Change in volume per atom and maximum gap near the Fermi level for point defects in crystals that contain nitrogen

This table holds calculated change in volume per atom and maximum gap near the Fermi level for 11 point defects in crystals that contain nitrogen. The method was rev-vdW-DF2, and the program was VASP 6.6.1.

| crystal | crystal structure | defect | change in volume (%) | max. gap near the Fermi level (eV) |
|---|---|---|---|---|
| InB5N6 | Cm | 16.7% C | 3.8 | 0.69 |
| CuPN2 | I-42d | 25% Ge | 28.2 | 0.88 |
| CdCN2 | R-3m | 25% Ga | −3.7 | 0.65 |
| Al2B3N5 | Cm | 20% C | 1.8 | 1.38 |
| AgNO2 | Imm2 | Hg-doped, cell of 32 atoms | 1.4 | 0.78 |
| BN | Fmm2 | C-doped, cell of 24 atoms | 0.6 | 2.11 |
| AlBN2 | Cm | S-doped, cell of 36 atoms | 5.2 | 1.14 |
| ReNCl4 | I4 | Tc-doped, cell of 24 atoms | −0.5 | 1.14 |
| AlB3N4 | Pm | Ge-doped, cell of 32 atoms | 3.0 | 1.01 |
| H6C6Br3N | P2_1/m | S-doped, cell of 32 atoms | −1.4 | 2.46 |
| Ge3N4 | P6_3/m | Se-doped, cell of 42 atoms | 0.4 | 1.04 |

The change in volume per atom gives no useful guide to the maximum gap near the Fermi level for these crystals.